**Table of bulk modulus and volume per atom for crystals that contain arsenic**

The table below lists the bulk modulus and volume per atom of 10 crystals that contain arsenic. All values were calculated with PBEsol in VASP.

```
crystal     structure  bulk modulus (GPa)  volume per atom (Å³)
GaIn2AsP2        P3m1                  66                  24.5
Ga4InAs5        I-4m2                  66                  23.7
In5As4P           R3m                  58                  27.7
KMgAs          P6_3mc                  25                  32.4
Ag3As        P6_3/mmc                  96                  18.2
Al3GaSbAs3         Pm                  66                  24.3
NiAs2        fluorite                 129                  16.1
ScNbAs2         P-6m2                 124                  18.5
In4SbAs2P        Pmm2                  54                  29.0
Al6Sb3As2P       P31m                  62                  25.5
```

- The volume per atom and the bulk modulus tend to move in opposite directions here: a larger volume per atom usually comes with a lower bulk modulus.
- ScNbAs2 and Ag3As go against this trend. ScNbAs2 has the larger volume per atom of the two (18.5 Å³ against 18.2 Å³), yet its bulk modulus (124 GPa) is higher than that of Ag3As (96 GPa).
- NiAs2 has the highest bulk modulus in the table (129 GPa), and KMgAs the lowest (25 GPa).